For 6 crystals that contain lead, the volume per atom, formation energy and density were calculated with WC, using SIESTA, and are given in the following table. The mean atomic mass is determined by the formula alone and requires no calculation.

<table>
<tr><th>crystal</th><th>structure</th><th>volume per atom (Å³)</th><th>formation energy (eV/atom)</th><th>density (g/cm³)</th><th>mean atomic mass (u)</th></tr>
<tr><td>SiSnPb2</td><td>P3m1</td><td>34.284</td><td>0.383</td><td>6.795</td><td>140.30</td></tr>
<tr><td>SrPb3</td><td>R-3m</td><td>31.036</td><td>-0.422</td><td>9.486</td><td>177.30</td></tr>
<tr><td>BaPb3</td><td>R-3m</td><td>33.013</td><td>-0.466</td><td>9.543</td><td>189.73</td></tr>
<tr><td>Sr2CaPbO</td><td>P4/mmm</td><td>25.373</td><td>-1.671</td><td>5.740</td><td>87.70</td></tr>
<tr><td>TiTaPb2O6</td><td>P4/mmm</td><td>12.751</td><td>-2.393</td><td>9.627</td><td>73.92</td></tr>
<tr><td>HfTiPb2O6</td><td>P4/mmm</td><td>13.124</td><td>-2.544</td><td>9.322</td><td>73.68</td></tr>
</table>

The formation energy ranges from -2.544 eV/atom for HfTiPb2O6 to 0.383 eV/atom for SiSnPb2. A higher formation energy goes, as a rule, with a larger volume per atom. Of SrPb3 and BaPb3, it is SrPb3 that has the higher formation energy (-0.422 eV/atom, against -0.466 eV/atom for BaPb3). Its volume per atom, however, is smaller: 31.036 Å³ against 33.013 Å³.